Here are effective hole mass and minimum direct gap of 11 crystals that contain germanium. Every number comes from an optB88-vdW calculation in SIESTA.

\begin{tabular}{lrrr}
\hline
crystal & structure & hole mass (mₑ) & minimum direct gap (eV) \\
\hline
MgGeO3 & C2/c & 3.9 & 2.9 \\
GeC3O8 & C2 & 2.0 & 3.6 \\
Si3Ge3N8 & Pm & 1.3 & 3.0 \\
GeSnO2 & Cmc2\_1 & 1.2 & 2.0 \\
Ba2SiGeN4 & I-4 & 1.2 & 2.6 \\
Ge7SnTe8 & Cm & 1.1 & 0.6 \\
Al2GeSe & I-42d & 0.6 & 1.3 \\
Ge3SnS4 & Pm & 0.4 & 1.3 \\
Ge2SeS & Pmn2\_1 & 0.4 & 1.2 \\
GeSn3Se4 & Pm & 0.4 & 1.0 \\
Sc4GeTe7 & P-3m1 & 0.4 & 1.1 \\
\hline
\end{tabular}

The minimum direct gap of GeC3O8 is the largest in the set (3.6 eV), and that of Ge7SnTe8 is the smallest (0.6 eV). As a rule, minimum direct gap and effective hole mass go up together here: a larger minimum direct gap mostly comes with a larger effective hole mass. Ge3SnS4 and Ge7SnTe8 do not fit the tendency. The minimum direct gap of Ge3SnS4 is larger (1.3 eV against 0.6 eV), while its effective hole mass is smaller (0.4 mₑ against 1.1 mₑ). Splitting the table, the 3 crystals that contain oxygen average 2.8 eV in minimum direct gap, against 1.5 eV for all others.